Here we collect the minimum optical phonon frequency, maximum zone-centre phonon frequency without LO shift and mean nearest-neighbour distance of 12 crystals that contain gallium. The values come from calculations with PET-MAD-S 1.6, run in UPET 0.3.1.

```
crystal       structure  min. optical phonon at Γ (cm⁻¹)  max. phonon at Γ, no LO shift (cm⁻¹)  mean nearest-neighbour distance (Å)
Al3GaIn2N6           Cm                             99.0                                   751                                 1.94
AlGaIn2N4          P2_1                            104.1                                   715                                 1.96
Ga3AlN4            Cmmm                            156.2                                   684                                 2.07
GaBiN2            P-4m2                            126.6                                   535                                 2.09
YGa2InN4            R3m                           -141.5                                   644                                 2.23
YSc2GaN4            R3m                             88.6                                   672                                 2.24
Ga5SbAsP3           R3m                             44.3                                   372                                 2.40
GaIn3P4           I-43m                             21.8                                   315                                 2.53
Al3GaIn2Sb6          Cm                             38.1                                   314                                 2.69
GaInBi2           P-4m2                             37.5                                   178                                 2.81
Al11Ga             Amm2                             65.3                                   330                                 2.82
LiGa3        Cu3Au type                             75.3                                   315                                 2.85
```

There is an inverse trend between the maximum zone-centre phonon frequency without LO shift and the mean nearest-neighbour distance. Crystals with a higher maximum zone-centre phonon frequency without LO shift mostly show a smaller mean nearest-neighbour distance. YSc2GaN4 and GaBiN2 break the pattern. The maximum zone-centre phonon frequency without LO shift is 672 cm⁻¹ for YSc2GaN4 and 535 cm⁻¹ for GaBiN2. The mean nearest-neighbour distance is 2.24 Å for YSc2GaN4 and 2.09 Å for GaBiN2, so that of YSc2GaN4 is larger. LiGa3 has the largest mean nearest-neighbour distance in the table, 2.85 Å. Al3GaIn2N6 has the smallest, 1.94 Å. Negative values in the phonon table mark imaginary frequencies. Where they occur, the structure is not stable in this form.